**Distance to the site's neighbours, substitution energy and change in volume per atom for a set of tin-doped crystals**

For 9 tin-doped crystals, the table gives distance to the site's neighbours, substitution energy and change in volume per atom. The values come from MACE-MPA-0 calculations that I run in MACE.

```
crystal     crystal structure                      defect  mean distance to neighbours (Å)  substitution energy (eV)  change in volume (%)
AlGa3In4N8               P3m1  Sn-doped, cell of 48 atoms                             2.08                     0.214                  −0.2
Al2InP3                    Cm  Sn-doped, cell of 36 atoms                             2.55                     0.507                  −0.2
SiGe6C                   P3m1  Sn-doped, cell of 32 atoms                             2.55                     0.539                   1.8
LiInTe2                 I-42d  Sn-doped, cell of 32 atoms                             2.85                     0.628                   0.2
AlIn5As4P2               Pmm2  Sn-doped, cell of 24 atoms                             2.66                     0.698                   0.1
K2BiSbO6                   R3  Sn-doped, cell of 40 atoms                             2.12                     0.742                   0.3
GaInN2                   P3m1  Sn-doped, cell of 36 atoms                             2.13                     1.265                   1.4
WSiGe                    Cmcm  Sn-doped, cell of 36 atoms                             2.77                     1.827                   1.8
MoN                  P6_3/mmc  Sn-doped, cell of 32 atoms                             2.31                     3.598                   2.1
```

Sn-doped MoN has the highest substitution energy in the table, 3.598 eV, and Sn-doped AlGa3In4N8 the lowest, 0.214 eV. Crystals with a higher substitution energy mostly have a larger change in volume per atom as well, though not without exception. Against this tendency, Sn-doped K2BiSbO6 has a higher substitution energy than Sn-doped SiGe6C (0.742 eV against 0.539 eV) and yet a smaller change in volume per atom (0.3 % against 1.8 %). Averaged over the crystals that contain indium, 5 in all, the substitution energy is 0.662 eV. For the rest it is 1.676 eV.

The defect energies are for neutral defects, with atoms exchanged with the pure elements.